The electron affinity, band gap and ionisation energy of films with (11-20) faces

What follows is a table of 9 films with (11-20) faces with their electron affinity, band gap and ionisation energy, each value calculated with HSE06 in VASP. Before these calculations, the structures were relaxed with LDA.

```
crystal          crystal structure             film  electron affinity (eV)  band gap (eV)  ionisation energy (eV)
Sr2CaF6(11-20)               P-3m1            7.9 Å                    0.91           7.21                     8.1
CaBe2As2(11-20)              P-3m1            7.6 Å                    2.49           1.95                     4.4
Si(11-20)                 P6_3/mmc  7.6 Å, H-capped                    2.99           2.35                     5.3
Al2PN(11-20)                  P3m1            6.9 Å                    3.26           2.48                     5.7
InSb(11-20)               wurtzite           11.4 Å                    3.60           1.46                     5.1
In3AsP2(11-20)                P3m1            8.3 Å                    3.63           1.89                     5.5
GaInAsP(11-20)                 R3m            8.1 Å                    3.64           1.83                     5.5
AlBAs2(11-20)                  R3m            9.1 Å                    4.31           1.01                     5.3
InN(11-20)                wurtzite            7.0 Å                    4.50           1.31                     5.8
```

The largest band gap belongs to Sr2CaF6(11-20) and the smallest band gap belongs to AlBAs2(11-20), with values of 7.21 eV and 1.01 eV. The band gap tends to move opposite to the electron affinity, in the sense that crystals whose electron affinity is larger mostly have a smaller band gap. An example that does not follow the pattern is Al2PN(11-20), whose electron affinity of 3.26 eV exceeds the 2.49 eV of CaBe2As2(11-20), while the band gap of Al2PN(11-20) (2.48 eV) is larger than that of CaBe2As2(11-20) (1.95 eV).